### A table of elastic constant C11, minimum optical phonon frequency and transverse speed of sound for crystals that contain silicon

The values in the table below are the elastic constant C11, minimum optical phonon frequency and transverse speed of sound of 10 crystals that contain silicon, calculated with PBEsol using the unnamed plane-wave code.

| crystal | C11 (GPa) | min. optical phonon at Γ (cm⁻¹) | transverse speed of sound (km/s) |
|---|---|---|---|
| Zr3Ti3SiGe2 (P-62m) | 257.9 | 142.8 | 3.70 |
| TaNiSi (half-Heusler) | 305.4 | 239.1 | 2.81 |
| WMoSiGe (P3m1) | 285.8 | 162.4 | 3.25 |
| Si3N4 (I-43d) | 373.6 | 272.7 | 6.48 |
| Zn2SiGeSb4 (I-4) | 82.7 | 49.9 | 2.37 |
| Ti2CoNi2Si4 (P3m1) | 285.8 | 105.5 | 3.73 |
| Cd2SiSnP4 (I-4) | 105.5 | 59.6 | 2.76 |
| ThRu2Si2 (I4/mmm) | 292.7 | 109.3 | 3.10 |
| GaCuSiSe4 (I-4) | 67.9 | 72.6 | 2.28 |
| W2Si3Ge (P4mm) | 417.2 | 131.8 | 4.18 |

The transverse speed of sound follows the elastic constant C11 fairly well, in the sense that crystals whose elastic constant C11 is higher mostly have a higher transverse speed of sound too. Not every pair fits, though. TaNiSi has an elastic constant C11 of 305.4 GPa and Zr3Ti3SiGe2 one of 257.9 GPa, so TaNiSi is the one with the higher elastic constant C11, and still its transverse speed of sound of 2.81 km/s is lower than the 3.70 km/s of Zr3Ti3SiGe2. W2Si3Ge comes out with the highest elastic constant C11 in the table (417.2 GPa), and GaCuSiSe4 with the lowest elastic constant C11 (67.9 GPa).